## Computed electron affinity, ionisation energy and minimum direct gap for films that contain oxygen

The table lists the electron affinity, ionisation energy and minimum direct gap of 12 films that contain oxygen, calculated with LDA in GPAW 26.7.0. The crystal structures had been relaxed beforehand with PBEsol.

| crystal | crystal structure | film | electron affinity (eV) | ionisation energy (eV) | minimum direct gap (eV) |
|---|---|---|---|---|---|
| TiGeO4(010) | Cmmm | 12.9 Å | 6.81 | 8.081 | 1.274 |
| SiGeO4(001) | P2_1 | 14.1 Å | 5.18 | 8.077 | 2.915 |
| HfTiO4(100) | P-42_1m | 9.4 Å | 4.95 | 7.886 | 2.935 |
| MgWO4(110) | I4_1/amd | 7.1 Å | 3.84 | 7.473 | 3.630 |
| TiO2(001) | C2/m | 12.5 Å | 4.74 | 7.269 | 2.833 |
| Ge2N2O(010) | Cmc2_1 | 11.6 Å | 4.89 | 6.793 | 1.901 |
| Y2O3(0001) | P-3m1 | 5.8 Å | 2.87 | 6.724 | 4.091 |
| LiAlO2(001) | P4_12_12 | 9.4 Å | 2.83 | 6.632 | 3.798 |
| BaTa2O6(100) | Pbam | 9.1 Å | 3.46 | 6.152 | 3.363 |
| LiGaO2(100) | Pna2_1 | 10.8 Å | 4.12 | 6.034 | 1.924 |
| CaMgO4(001) | P2_1/c | 7.7 Å | 1.94 | 4.891 | 3.096 |
| NaHO(010) | P2_1/m | 8.4 Å | 1.82 | 4.471 | 2.700 |

A larger electron affinity mostly goes with a higher ionisation energy. A counterexample is LiGaO2(100), whose electron affinity of 4.12 eV is larger than the 2.87 eV of Y2O3(0001), while its ionisation energy, 6.034 eV, is lower than the 6.724 eV found for Y2O3(0001). Among the crystals, 3 contain germanium. Their mean electron affinity is 5.63 eV, that of the others 3.40 eV. No crystal in the table exceeds the electron affinity of TiGeO4(010) (6.81 eV), and none falls below that of NaHO(010) (1.82 eV).